For 16 crystals that contain nitrogen we list here the formation energies, which were obtained from calculations with PBEsol, carried out in Quantum ESPRESSO. The mean atomic mass in the table is not a result of the calculations but follows directly from the chemical formula.

| crystal | structure | mean atomic mass (u) | formation energy (eV/atom) |
|---|---|---|---|
| YAl5N6 | P2/m | 25.7 | -1.290 |
| Y3Si6N11 | P4bm | 29.5 | -1.480 |
| TiN | P6_3/mmc | 30.9 | -1.672 |
| ZrTi3N4 | I4/mmm | 36.4 | -1.897 |
| YSc2AlGa4N8 | I-4m2 | 37.3 | -0.982 |
| GaN | P4_2/mnm | 41.9 | -0.553 |
| Zr8SiCN6 | C2/m | 53.4 | -1.438 |
| Ga3AsPN | P3m1 | 54.8 | -0.179 |
| TaNb7N8 | P2/m | 59.0 | -1.199 |
| TlCN2 | P6_3/mmc | 61.1 | 0.326 |
| ZrHfMo4N6 | C2/m | 61.5 | -0.863 |
| TaZnCdN3 | C2/m | 66.8 | -0.304 |
| NbMoN | P4/nmm | 67.6 | -0.934 |
| GaInSbN | Pmn2_1 | 80.1 | -0.098 |
| Hf2W2CN3 | P-6m2 | 97.3 | -0.845 |
| In6Sb5N | P31m | 109.3 | 0.006 |

The mean atomic mass broadly follows the formation energy, so that crystals whose formation energy is higher tend to have a mean atomic mass that is higher too. The tendency does not hold everywhere. Compared with NbMoN, Ga3AsPN has the higher formation energy (-0.179 eV/atom against -0.934 eV/atom) but a mean atomic mass that is lower, 54.8 u against 67.6 u.

The tendency is broken as well by TlCN2 and Hf2W2CN3. Of the two, TlCN2 has the higher formation energy (0.326 eV/atom against -0.845 eV/atom), whereas its mean atomic mass is lower: 61.1 u for TlCN2 and 97.3 u for Hf2W2CN3. Averaged over the 3 crystals that contain zirconium, the formation energy comes to -1.399 eV/atom, compared with -0.708 eV/atom for the remainder.